Every value in the table below is a calculated one: VASP 6.6.1 was used with PBEsol to obtain the outward shift of the neighbours and maximum shift of a host atom of 16 point defects in crystals that contain lithium.

| crystal | crystal structure | defect | mean outward shift of neighbours (Å) | max. shift of a host atom (Å) |
|---|---|---|---|---|
| Li2Sb2Se3S | Cm | Li-on-S antisite, cell of 32 atoms | 0.181 | 1.2 |
| LiLu4AlSe8 | F-43m | Se vacancy (next to 1 Al), cell of 27 atoms | -0.448 | 0.5 |
| Li15Si4 | I-43d | Li vacancy (13-fold site), cell of 37 atoms | -0.049 | 0.4 |
| Li2TaNbS6 | R3 | Nb-on-Li antisite (site 2 of 2), cell of 30 atoms | -0.068 | 0.4 |
| Li2Si | R-3m | Si-on-Li antisite (11-fold site), cell of 24 atoms | -0.015 | 0.3 |
| LiAlO2 | P4_12_12 | Al vacancy, cell of 31 atoms | 0.173 | 0.3 |
| Li2MgPb | P6_3/mmc | Mg vacancy, cell of 23 atoms | -0.146 | 0.2 |
| LiNbO3 | R-3 | Nb-on-Li antisite, cell of 40 atoms | -0.089 | 0.2 |
| Li2PtH4 | I4/mmm | H vacancy, cell of 27 atoms | 0.009 | 0.2 |
| LiMgN | Pnma | N vacancy, cell of 23 atoms | 0.089 | 0.2 |
| Li2ScAg2 | C2/m | Li-on-Ag antisite, cell of 30 atoms | 0.025 | 0.2 |
| Li3Sb | Fm-3m | Li vacancy (next to 8 Li), cell of 31 atoms | -0.147 | 0.1 |
| LiAgCl2 | R-3m | Ag vacancy, cell of 27 atoms | 0.063 | 0.1 |
| LiCoO2 | R-3m | O vacancy, cell of 27 atoms | 0.017 | 0.1 |
| Li2InNi | F-43m | Ni-on-Li antisite (next to 4 In and 4 Li), cell of 32 atoms | -0.049 | 0.1 |
| LiPd2Ge | Heusler | Ge vacancy, cell of 31 atoms | 0.001 | 0.0 |

At one end of the range is the Li-on-S antisite in Li2Sb2Se3S, whose outward shift of the neighbours is largest in the table at 0.181 Å, and at the other end is the Se vacancy in LiLu4AlSe8, whose outward shift of the neighbours is smallest, at -0.448 Å. The outward shift of the neighbours and the maximum shift of a host atom seem to vary independently in this set of crystals, with no clear pattern linking them.